Calculated maximum atomic spin moments for crystals of four elements

This table collects 9 crystals of four elements. Their maximum atomic spin moments were calculated with GPAW 26.7.0 at the RPBE level. The geometries going into these calculations come from a prior relaxation with PBE. The mean atomic mass is not a calculated result. It follows directly from the formula.

```
crystal    structure  max. spin moment of an atom (μB)  mean atomic mass (u)
Li2V3MnO8        R3m                             4.069                  25.0
MnH4Br2O2       C2/m                             4.428                  27.9
V3MnAg2O8        R3m                             4.207                  39.4
CrMoCN           R3m                             1.563                  43.5
TaFeGe2O6      Fm-3m                             0.910                  47.8
Ba2TaFeO6     P4/mmm                             3.563                  60.7
BaCoSO          Cmcm                             2.318                  61.1
TaReSb2O8        I-4                             0.637                  61.6
CaOsTeO2      P4/mmm                             0.000                  78.0
```

On the whole, maximum atomic spin moment and mean atomic mass move in opposite directions here: a larger maximum atomic spin moment usually comes with a lower mean atomic mass. An example that goes the other way: the maximum atomic spin moment of Ba2TaFeO6 (3.563 μB) is larger than that of CrMoCN (1.563 μB), and still Ba2TaFeO6 has a higher mean atomic mass, 60.7 u compared with 43.5 u. BaCoSO and TaFeGe2O6 form another exception. The maximum atomic spin moment of BaCoSO is 2.318 μB and that of TaFeGe2O6 is 0.910 μB, so BaCoSO has the larger maximum atomic spin moment of the two. Its mean atomic mass, however, is higher: 61.1 u for BaCoSO against 47.8 u for TaFeGe2O6. Averaged over the 3 crystals that contain manganese, the maximum atomic spin moment is 4.235 μB. For the remaining crystals it is 1.498 μB. Of all entries, CaOsTeO2 has the smallest maximum atomic spin moment and MnH4Br2O2 the largest, at 0.000 μB and 4.428 μB respectively. The calculations do not tell us which of these crystals can be made, and a few of them have only been studied on paper.